Calculated volume per atom and density for crystals that contain scandium

Below are volume per atom and density of 9 crystals that contain scandium. None of the values is measured. They were computed in the unnamed code with PBE. The formula determines the mean atomic mass. No calculation was involved.

| crystal | structure | mean atomic mass (u) | volume per atom (Å³) | density (g/cm³) |
|---|---|---|---|---|
| Sc2H3F3 | P-4m2 | 19 | 15.9 | 1.96 |
| ScAl4 | Pm-3m | 31 | 29.5 | 1.72 |
| Sc3B2P | P4/mmm | 31 | 18.9 | 2.75 |
| Sc2GaN3 | P-3m1 | 34 | 10.9 | 5.12 |
| Sc4S3 | R-3m | 39 | 19.1 | 3.43 |
| CaSc2 | rutile | 43 | 35.4 | 2.03 |
| Na3ScTlP3 | P4mm | 51 | 29.9 | 2.86 |
| Sc3W | P6_3/mmc | 80 | 20.7 | 6.38 |
| ScSbTe3 | Cmmm | 110 | 40.4 | 4.52 |

The volume per atom spans from 10.9 Å³ for Sc2GaN3 to 40.4 Å³ for ScSbTe3. Sorting by mean atomic mass roughly sorts by volume per atom too. The crystals with a higher mean atomic mass mostly show a larger volume per atom. The trend fails for Sc4S3 and ScAl4. By mean atomic mass, Sc4S3 is ahead: 39 u against 31 u. By volume per atom, the result is smaller for Sc4S3: 19.1 Å³ against 29.5 Å³. One more case is Sc3W against CaSc2. For mean atomic mass, Sc3W has 80 u and CaSc2 has 43 u. For volume per atom, Sc3W has 20.7 Å³ and CaSc2 has 35.4 Å³. Sc3W thus combines the higher mean atomic mass with the smaller volume per atom.